### Computed substitution energy and distance to the site's neighbours of chlorine-doped crystals

For 14 chlorine-doped crystals I computed substitution energy and distance to the site's neighbours at the PBE+D3(BJ) level in VASP 6.6.1. The table gives the values.

```
crystal    crystal structure                                                              defect  substitution energy (eV)  mean distance to neighbours (Å)
Sb2TeSe2                 R3m  Cl-doped, +2% biaxial strain in the (0001) plane, cell of 35 atoms                     -0.32                           2.9377
Te                    P3_221                                          Cl-doped, cell of 27 atoms                     -0.20                           2.9011
SnTeS                   P3m1                                          Cl-doped, cell of 24 atoms                     -0.35                           2.8265
HfSnSe3S                P3m1                                          Cl-doped, cell of 24 atoms                     -0.33                           2.7826
Sn2SeS3                 P3m1                                          Cl-doped, cell of 24 atoms                     -0.37                           2.7647
ZrTeSe                 P-3m1                                          Cl-doped, cell of 24 atoms                     -0.50                           2.6884
ZrHf2SeS5               P3m1                                          Cl-doped, cell of 36 atoms                     -0.65                           2.6454
Al4TeSeS2               P3m1                                          Cl-doped, cell of 32 atoms                      0.92                           2.6277
TaS2               CdI2 type                                          Cl-doped, cell of 27 atoms                     -0.53                           2.6230
Pt2SnSe6                C2/m                                          Cl-doped, cell of 27 atoms                      0.55                           2.5946
WS2                 P6_3/mmc  Cl-doped, +3% biaxial strain in the (0001) plane, cell of 24 atoms                      1.64                           2.5432
TaNbSe3S                P3m1                                          Cl-doped, cell of 36 atoms                     -0.81                           2.5404
TiMoSeS3                P3m1                                          Cl-doped, cell of 24 atoms                     -0.69                           2.5116
NbW2MoSe8               Pmm2                                          Cl-doped, cell of 24 atoms                      0.29                           2.4722
```

In this table, knowing the distance to the site's neighbours of a crystal tells me little about its substitution energy. With distances to the site's neighbours of 2.6454 Å and 2.6277 Å, Cl-doped ZrHf2SeS5 and Cl-doped Al4TeSeS2 are nearly alike in this respect, but not in substitution energy, which is -0.65 eV and 0.92 eV. I find the highest substitution energy for Cl-doped WS2 (1.64 eV) and the lowest for Cl-doped TaNbSe3S (-0.81 eV).